The table lists the formation energy, effective hole mass and band gap of 15 crystals of space group I-4m2 that contain phosphorus, which we calculate with PBEsol in Quantum ESPRESSO. The mean atomic mass does not come from the calculations: it follows from the formula.

| crystal | formation energy (eV/atom) | hole mass (mₑ) | band gap (eV) | mean atomic mass (u) |
|---|---|---|---|---|
| AlIn2SbP2 | −0.2110 | 0.1 | 0.38 | 73.39 |
| AlIn4P5 | −0.2728 | 0.2 | 0.95 | 64.11 |
| Al3Sb2P | −0.2150 | 0.2 | 0.79 | 59.24 |
| AlGa2As2P | −0.3751 | 0.2 | 1.26 | 57.87 |
| B8Sb4As3P | 0.1981 | 0.2 | 0.69 | 51.83 |
| AlGa2AsP2 | −0.4247 | 0.2 | 1.33 | 50.55 |
| Al3Ga2In2P7 | −0.4098 | 0.3 | 1.46 | 47.63 |
| Al5Sb2P3 | −0.3329 | 0.3 | 0.81 | 47.14 |
| Al5As4P | −0.4599 | 0.3 | 1.31 | 46.56 |
| Al4GaAs3P2 | −0.4494 | 0.2 | 1.35 | 46.44 |
| AlGa4P5 | −0.4399 | 0.2 | 1.45 | 46.07 |
| Al2InP3 | −0.4447 | 0.3 | 1.45 | 43.62 |
| Ga2InB2P5 | −0.1160 | 0.2 | 0.36 | 43.08 |
| Al2GaP3 | −0.5165 | 0.3 | 1.45 | 36.10 |
| YScP2O8 | −3.0628 | 2.7 | 4.36 | 26.98 |

Ga2InB2P5 gives the smallest band gap we find in this table, 0.36 eV, while YScP2O8 gives the largest band gap, 4.36 eV. As a tendency, the table pairs a higher formation energy with a smaller band gap.

Al3Ga2In2P7 and Al5As4P go against this tendency. The formation energy of Al3Ga2In2P7 is higher (−0.4098 eV/atom against −0.4599 eV/atom), yet its band gap is larger (1.46 eV against 1.31 eV). Averaged over the 4 crystals that contain antimony, the band gap is 0.67 eV, against 1.52 eV for the remaining crystals.